Using GPAW 26.7.0 and WC, we calculated the densities of states near the Fermi level for 9 crystals of three elements, and the table shows the results. The crystal structures were relaxed beforehand with r2SCAN, a different method from the one used for these values. The mean atomic mass is not a calculated result. It follows directly from each crystal's formula.

| crystal | structure | DOS within 0.2 eV of the Fermi level (states/eV per atom) | mean atomic mass (u) |
|---|---|---|---|
| Cr2AlC | P6_3/mmc | 0.833 | 35.7 |
| Al3AsP2 | P-3m1 | 0.304 | 36.3 |
| GePb5C4 | P3m1 | 0.229 | 115.7 |
| KAsTe2 | P4/mbm | 0.698 | 92.3 |
| WSi3C4 | P3m1 | 0.281 | 39.5 |
| Au3SiSn3 | Cm | 0.358 | 139.3 |
| BeSiN2 | P-6m2 | 0.111 | 16.3 |
| TlCu4S3 | P4/mmm | 0.460 | 69.3 |
| TaNbN2 | Pmmn | 0.424 | 75.5 |

Sorting the crystals by mean atomic mass does not bring any clear order to their densities of states near the Fermi level. No crystal in the table exceeds the density of states near the Fermi level of Cr2AlC, at 0.833 states/eV per atom, and none falls below that of BeSiN2, at 0.111 states/eV per atom.